Results for crystals that contain rhodium: mean nearest-neighbour distance, density and formation energy

We computed mean nearest-neighbour distance, density and formation energy with PET-MAD-S 1.6 in UPET for 14 crystals that contain rhodium, and the table gives the results.

| crystal | structure | mean nearest-neighbour distance (Å) | density (g/cm³) | formation energy (eV/atom) |
|---|---|---|---|---|
| BaRh2Sb2 | I4/mmm | 2.801 | 7.7 | −0.7774 |
| TiTaAlRh | P4mm | 2.736 | 9.6 | −0.4529 |
| ZrV3Rh12 | Im-3m | 2.647 | 11.1 | −0.4930 |
| BaRh2As2 | I4/mmm | 2.644 | 7.6 | −0.9516 |
| RhRu2 | CdI2 type | 2.642 | 12.4 | 0.0637 |
| Ti2Rh | I4/mcm | 2.632 | 6.8 | −0.5061 |
| AlGaRh2 | Heusler | 2.587 | 9.4 | −0.9509 |
| ThRh2Si2 | I4/mmm | 2.565 | 9.7 | −1.1641 |
| BaRh2P2 | I4/mmm | 2.557 | 6.7 | −1.1123 |
| RhMo3 | Pm-3n | 2.550 | 10.7 | −0.0262 |
| Cu2Rh | I4/mmm | 2.530 | 10.3 | 0.0735 |
| LaRhSi3 | I4mm | 2.528 | 6.1 | −0.8788 |
| RhGe | Pnma | 2.462 | 9.5 | −0.5656 |
| ScRh3B | Pm-3m | 2.217 | 8.8 | −0.8043 |

For these crystals, the mean nearest-neighbour distance does not follow the density in any consistent way. Here the mean nearest-neighbour distance increases step by step as one element moves down its group: BaRh2P2 2.557 Å, BaRh2As2 2.644 Å, BaRh2Sb2 2.801 Å.